**Maximum shift of a host atom and outward shift of the neighbours for point defects in crystals that contain magnesium**

I calculated the maximum shift of a host atom and outward shift of the neighbours of 8 point defects in crystals that contain magnesium with MACE-MPA-0+D3(BJ), using MACE 0.3.16, and put the results in the table below.

| crystal | crystal structure | defect | max. shift of a host atom (Å) | mean outward shift of neighbours (Å) |
|---|---|---|---|---|
| Mg5ZnO6 | P31m | Mg vacancy (site 2 of 2), cell of 35 atoms | 0.4 | 0.2 |
| MgZn2O3 | Cmc2_1 | Mg vacancy, cell of 23 atoms | 0.3 | 0.2 |
| Li6MgF8 | Fm-3m | F vacancy (5-fold site), cell of 29 atoms | 0.2 | 0.2 |
| MgNiO3 | R-3 | Mg-on-Ni antisite, cell of 40 atoms | 0.2 | 0.1 |
| MgCl2 | CdI2 type | Mg vacancy, +1% biaxial strain in the (0001) plane, cell of 26 atoms | 0.1 | 0.1 |
| Mg2SiO4 | spinel | Si-on-Mg antisite, cell of 28 atoms | 0.1 | 0.0 |
| MgZnO2 | P-3m1 | Mg-on-Zn antisite (site 1 of 2), cell of 48 atoms | 0.0 | 0.0 |
| MgCu2SnTe4 | I-4 | Mg-on-Sn antisite, cell of 32 atoms | 0.1 | -0.1 |

In general, the maximum shift of a host atom and the outward shift of the neighbours go up together here. Where the maximum shift of a host atom is larger, the outward shift of the neighbours tends to be larger too. I'd point to the Mg-on-Sn antisite in MgCu2SnTe4 and the Mg-on-Zn antisite in MgZnO2 as one exception. The maximum shift of a host atom is 0.1 Å for the Mg-on-Sn antisite in MgCu2SnTe4 and 0.0 Å for the Mg-on-Zn antisite in MgZnO2, while the outward shift of the neighbours is -0.1 Å for the Mg-on-Sn antisite in MgCu2SnTe4 and 0.0 Å for the Mg-on-Zn antisite in MgZnO2, so the outward shift of the neighbours of the Mg-on-Sn antisite in MgCu2SnTe4 is smaller despite its larger maximum shift of a host atom. I get the largest maximum shift of a host atom for the Mg vacancy in Mg5ZnO6, 0.4 Å, and the smallest maximum shift of a host atom for the Mg-on-Zn antisite in MgZnO2, 0.0 Å.